The table lists 17 crystals of space group R-3 that contain oxygen together with their band gaps, as calculated with PBEsol in GPAW 26.7.0. All geometries come from an earlier relaxation with r2SCAN. The mean atomic mass is given by the formula of each crystal and is not an output of the calculations. With PBEsol, calculated band gaps tend to come out smaller than measured ones.

| crystal | mean atomic mass (u) | band gap (eV) |
|---|---|---|
| CaZnC2O6 | 22.5 | 4.0 |
| MnZnC2O6 | 24.0 | 2.1 |
| MgSnB2O6 | 26.1 | 3.8 |
| CaSnB2O6 | 27.6 | 3.9 |
| ZnCdC2O6 | 29.8 | 3.2 |
| TeSO6 | 32.0 | 1.3 |
| SrSnB2O6 | 32.4 | 3.8 |
| BaSnB2O6 | 37.4 | 3.7 |
| TeSeO6 | 37.8 | 1.0 |
| ScInO3 | 41.6 | 3.1 |
| Ca2LaRuO6 | 41.6 | 0.3 |
| CdTiO3 | 41.7 | 2.9 |
| SnPbB2O6 | 44.4 | 3.3 |
| NiSnO3 | 45.1 | 0.7 |
| CoSnO3 | 45.1 | 0.0 |
| In6WO12 | 56.0 | 1.9 |
| AlRuBi2O6 | 64.2 | 0.0 |

As a rough rule here, the larger the band gap, the lower the mean atomic mass. A case that breaks the pattern is SnPbB2O6 next to TeSO6. Its band gap is larger, 3.3 eV compared with 1.3 eV, and still its mean atomic mass is higher, 44.4 u compared with 32.0 u. For the 5 crystals that contain boron, the band gap comes to 3.7 eV on average, against 1.7 eV for the remaining ones.